**Calculated lattice parameter c, entropy at 298 K, Grüneisen parameter and Poisson's ratio of crystals with the hcp structure**

The following table presents calculated values of the lattice parameter c, entropy at 298 K, Grüneisen parameter and Poisson's ratio for 6 crystals with the hcp structure. The calculations were performed in VASP with r2SCAN.

```
crystal   c (Å)  entropy at 298 K (J/(K·mol of atoms))  Grüneisen parameter at 300 K  Poisson's ratio
Sc       5.1890                                     34                           0.8             0.28
Ti       4.6394                                     31                           1.1             0.30
Re       4.4640                                     37                           2.5             0.30
Ir       4.4356                                     38                           2.7             0.32
Os       4.3227                                     32                           2.2             0.24
Ru       4.2640                                     28                           2.1             0.24
```

As a general tendency, rather than a rule, the crystals with a higher entropy at 298 K are also those with a higher Poisson's ratio. Sc departs from this tendency: its entropy at 298 K is higher than that of Ti (34 J/(K·mol of atoms) against 31 J/(K·mol of atoms)), yet its Poisson's ratio is lower (0.28 against 0.30).